**Calculated Poisson's ratio, longitudinal speed of sound, Debye temperature and band gap of crystals that contain platinum**

Below are 6 crystals that contain platinum with their Poisson's ratio, longitudinal speed of sound, Debye temperature and band gap. We computed them with LDA, using GPAW 26.7.0.

```
crystal               Poisson's ratio  longitudinal speed of sound (km/s)  elastic Debye temperature (K)  band gap (eV)
Y3ScPt4Sb4 (P-43m)              0.297                                4.45                         284.03           0.62
InPt3 (Cu3Au type)              0.357                                4.30                         272.57           0.00
Al2Pt (antifluorite)            0.365                                4.96                         299.45           0.00
PtW (Pmma)                      0.287                                5.15                         381.10           0.00
YSc3Pt4Sb4 (P-43m)              0.298                                4.60                         297.58           0.66
Li2Pt (P6/mmm)                  0.310                                3.73                         277.82           0.00
```

Of all crystals here, PtW has the highest longitudinal speed of sound (5.15 km/s) and Li2Pt the lowest longitudinal speed of sound (3.73 km/s). A higher Debye temperature tends to go with a higher longitudinal speed of sound. Compare Li2Pt and InPt3. Li2Pt has a higher Debye temperature (277.82 K, against 272.57 K for InPt3), but a lower longitudinal speed of sound (3.73 km/s, against 4.30 km/s).